Crystals that contain selenium: effective electron mass and band gap

Below are the calculated effective electron mass and band gap of 10 crystals that contain selenium. The calculations used PBE+D3(BJ) as implemented in CP2K. The calculations start from structures that had previously been relaxed with PBEsol. The mean atomic mass in the table comes from the formula of each crystal rather than from the calculations.

| crystal | electron mass (mₑ) | band gap (eV) | mean atomic mass (u) |
|---|---|---|---|
| Mg3Se2S (Cmc2_1) | 0.2 | 2.692 | 43.82 |
| Li4TeSeO8 (Amm2) | 0.7 | 2.715 | 25.88 |
| Li2SeO4 (Cmcm) | 0.7 | 3.542 | 22.41 |
| Zn2Cd4Se3S3 (Pm) | 0.1 | 0.879 | 76.12 |
| MgZn2TeSe2 (P3m1) | 0.1 | 0.845 | 73.43 |
| MgPb2SeS2 (Imm2) | 0.2 | 0.584 | 96.97 |
| Al2Ga2Bi2Se9 (Pbam) | 0.1 | 0.489 | 88.14 |
| Zn2Cd4Se3S3 (Pc) | 0.1 | 0.898 | 76.12 |
| NaSbTeSe (R3m) | 0.1 | 0.826 | 87.83 |
| Zn2CdTeSe2 (P3m1) | 0.1 | 0.588 | 88.12 |

The largest band gap in the table belongs to Li2SeO4 (3.542 eV), the smallest to Al2Ga2Bi2Se9 (0.489 eV). There is a general tendency for a larger band gap to go with a lower mean atomic mass.

The comparison of Zn2Cd4Se3S3 (Pc) with MgZn2TeSe2 runs against the tendency: the band gap of Zn2Cd4Se3S3 (Pc) is larger (0.898 eV against 0.845 eV), whereas its mean atomic mass is higher (76.12 u against 73.43 u). Of the crystals in the table, 4 contain zinc. Their mean band gap is 0.802 eV, against 1.808 eV for the others.

The band gaps obtained with PBE+D3(BJ) are usually somewhat smaller than the measured ones.